Calculations with PBEsol in the unnamed plane-wave code give the defect formation energy, maximum gap near the Fermi level and outward shift of the neighbours of the 11 nitrogen vacancies listed in the table below.

\begin{tabular}{lrrrrr}
\hline
crystal & crystal structure & defect & defect formation energy (eV) & max. gap near the Fermi level (eV) & mean outward shift of neighbours (Å) \\
\hline
AlN & – & N vacancy, sheet, cell of 31 atoms & 4.94 & 2.722 & -0.12 \\
GaAlN2 & P-4m2 & N vacancy (next to 2 Al and 2 Ga), cell of 31 atoms & 4.49 & 2.039 & -0.03 \\
Si2Ge3SnN8 & R3m & N vacancy (next to 3 Ge and 1 Sn), cell of 27 atoms & 1.71 & 1.415 & -0.08 \\
ZrSi3Ge2N8 & Pm & N vacancy (site 1 of 8), cell of 41 atoms & 3.53 & 0.879 & -0.08 \\
ScGaN2 & R-3m & N vacancy, cell of 27 atoms & 3.32 & 0.752 & 0.05 \\
AlGa3In2N6 & P3m1 & N vacancy (site 1 of 6), cell of 47 atoms & 2.57 & 0.713 & -0.04 \\
YN & P6\_3/mmc & N vacancy, cell of 47 atoms & 3.62 & 0.539 & 0.08 \\
YScGaN3 & P3m1 & N vacancy (next to 3 Sc and 3 Y), cell of 23 atoms & 4.12 & 0.439 & 0.05 \\
Sc3Al2InN6 & P3m1 & N vacancy (site 4 of 6), cell of 47 atoms & 1.79 & 0.370 & 0.02 \\
ScAlN2 & P4/mmm & N vacancy (next to 4 Al and 2 Sc), cell of 31 atoms & 3.44 & 0.368 & 0.07 \\
Sc2InN3 & P-3m1 & N vacancy (next to 6 Sc), cell of 23 atoms & 4.24 & 0.314 & 0.06 \\
\hline
\end{tabular}

As a broad tendency, the crystals with the larger outward shift of the neighbours are those with the smaller maximum gap near the Fermi level, but the tendency admits exceptions. Compare the N vacancy in GaAlN2 with the N vacancy in ZrSi3Ge2N8. The outward shift of the neighbours is -0.03 Å for the N vacancy in GaAlN2 and -0.08 Å for the N vacancy in ZrSi3Ge2N8, so that of the N vacancy in GaAlN2 is larger. Even so, the maximum gap near the Fermi level of the N vacancy in GaAlN2, 2.039 eV, is larger than that of the N vacancy in ZrSi3Ge2N8, 0.879 eV. Averaged over the 5 crystals that contain scandium, the outward shift of the neighbours comes to 0.05 Å, compared with -0.04 Å for the rest. The energies below are for neutral defects, with the pure elements serving as the source and sink of atoms.